Table of crystals that contain gallium with their computed density, mean nearest-neighbour distance and minimum direct gap

For 9 crystals that contain gallium we calculated the density, mean nearest-neighbour distance and minimum direct gap with WC in GPAW, and the table collects the results. The mean atomic mass is just the formula's atomic masses averaged, so it is not an output of the calculations.

```
crystal	structure	density (g/cm³)	mean atomic mass (u)	mean nearest-neighbour distance (Å)	minimum direct gap (eV)
Ga4InAs5	I-4	5.329	76.83	2.4802	0.15
GaInAsP	Pmm2	5.001	72.61	2.4585	0.23
GaAgTe2	I-42d	6.029	108.20	2.6629	0.25
GaAs	zinc blende	5.218	72.32	2.4634	0.33
Al2GaSb3	P3m1	4.676	81.49	2.6558	0.52
Ga3As2P	I-4m2	4.866	65.00	2.4244	0.72
AlGa3P4	P-4m2	3.632	45.01	2.3709	1.53
GaInB2N4	P-42m	5.896	32.77	1.7454	1.78
GaBO3	R-3c	4.881	25.71	1.5059	3.90
```

As a rough pattern, crystals with a higher mean atomic mass also tend to have a larger mean nearest-neighbour distance, though not every pair follows it. Not every pair fits. For GaInAsP the mean atomic mass is 72.61 u and for GaAs it is 72.32 u, so GaInAsP is ahead there. Its mean nearest-neighbour distance, however, is smaller: 2.4585 Å for GaInAsP, 2.4634 Å for GaAs. Of all the crystals here, GaAgTe2 has the largest mean nearest-neighbour distance, at 2.6629 Å, and GaBO3 has the smallest, at 1.5059 Å.